The table lists the outward shift of the neighbours and maximum shift of a host atom of 13 point defects in crystals that contain arsenic. All values come from calculations with GFN1-xTB in tblite.

| crystal | crystal structure | defect | mean outward shift of neighbours (Å) | max. shift of a host atom (Å) |
|---|---|---|---|---|
| Al4Ga3AsP6 | R3m | Al-on-Ga antisite (next to 1 As and 3 P), cell of 42 atoms | -0.06 | 0.06 |
| GaAs | zinc blende | As vacancy, cell of 53 atoms | -0.23 | 0.69 |
| Ga3BAs4 | P-43m | As-on-B antisite, cell of 32 atoms | 0.50 | 0.50 |
| GaIn4AsP4 | R3m | P vacancy (site 2 of 4), cell of 29 atoms | -0.44 | 0.95 |
| Ga5InAs5P | Cm | Ga vacancy (site 3 of 5), cell of 35 atoms | -0.06 | 0.11 |
| AlGa4As4P | R3m | P-on-As antisite (site 1 of 4), cell of 30 atoms | -0.05 | 0.05 |
| Ga3AlAs4 | P3m1 | Ga vacancy (site 3 of 3), cell of 31 atoms | -0.13 | 0.13 |
| Al12Sb2AsP9 | Cm | P-on-Al antisite (site 8 of 8), cell of 24 atoms | 0.04 | 0.42 |
| B12BiSb2As3P6 | Pm | B vacancy (site 7 of 9), cell of 23 atoms | -0.15 | 0.33 |
| Al2InAsP2 | Imm2 | As-on-In antisite, cell of 30 atoms | -0.14 | 0.51 |
| AlGa4As5 | Cm | Ga vacancy (site 1 of 4), cell of 29 atoms | -0.15 | 0.16 |
| In3AsP2 | P3m1 | In vacancy (site 6 of 6), cell of 35 atoms | -0.26 | 0.61 |
| In8As5P3 | Pm | As vacancy (site 2 of 5), cell of 31 atoms | -0.51 | 0.67 |

The As-on-B antisite in Ga3BAs4 shows the largest outward shift of the neighbours in the table, at 0.50 Å, while the As vacancy in In8As5P3 shows the smallest outward shift of the neighbours, at -0.51 Å. Crystals with a larger outward shift of the neighbours tend to have a smaller maximum shift of a host atom, though not in every case. The As-on-B antisite in Ga3BAs4 runs against this trend. Its outward shift of the neighbours is larger than that of the Ga vacancy in Ga3AlAs4 (0.50 Å against -0.13 Å), yet its maximum shift of a host atom is larger (0.50 Å against 0.13 Å). The P-on-Al antisite in Al12Sb2AsP9 and the Al-on-Ga antisite in Al4Ga3AsP6 also break the tendency. The outward shift of the neighbours of the P-on-Al antisite in Al12Sb2AsP9 is larger (0.04 Å against -0.06 Å), but its maximum shift of a host atom is larger, at 0.42 Å against 0.06 Å. Among the crystals that contain indium, 5 in number, the outward shift of the neighbours averages -0.28 Å. Among the rest it averages -0.03 Å.